Calculated values: formation energy, Debye temperature, bulk modulus and elastic constant C44 of crystals of the Cu3Au type

Calculations with PBEsol in GPAW supplied the formation energy, Debye temperature, bulk modulus and elastic constant C44 of the 15 crystals of the Cu3Au type shown in the table.

| crystal | formation energy (eV/atom) | elastic Debye temperature (K) | bulk modulus (GPa) | C44 (GPa) |
|---|---|---|---|---|
| Mg3Bi | -0.14 | 207.26 | 43.40 | 21 |
| Mg3Ni | 0.03 | 405.19 | 61.12 | 56 |
| LaSn3 | -0.65 | 229.92 | 64.26 | 42 |
| LaGe3 | -0.51 | 305.98 | 78.10 | 54 |
| ZrIn3 | -0.26 | 194.76 | 82.15 | 30 |
| ZrCd3 | -0.15 | 248.94 | 88.51 | 58 |
| Cd3Ni | 0.06 | 236.12 | 101.22 | 48 |
| ZrHg3 | -0.21 | 186.99 | 102.38 | 51 |
| ZrZn3 | -0.27 | 346.21 | 107.54 | 78 |
| Al3Rh | -0.49 | 422.80 | 145.90 | 50 |
| ScNi3 | -0.41 | 457.17 | 167.30 | 102 |
| ZrCo3 | -0.18 | 429.30 | 196.57 | 108 |
| CdPt3 | -0.18 | 245.26 | 222.77 | 85 |
| TiPt3 | -0.87 | 357.33 | 264.39 | 156 |
| NiW3 | 0.17 | 314.67 | 293.71 | 164 |

The formation energy is highest for NiW3, with 0.17 eV/atom, and lowest for TiPt3, with -0.87 eV/atom. The table shows no clear relation between the formation energy and the Debye temperature. Along the series ZrZn3 -0.27 eV/atom, ZrCd3 -0.15 eV/atom, ZrHg3 -0.21 eV/atom, in which a single element descends one group, the formation energy changes direction along the way.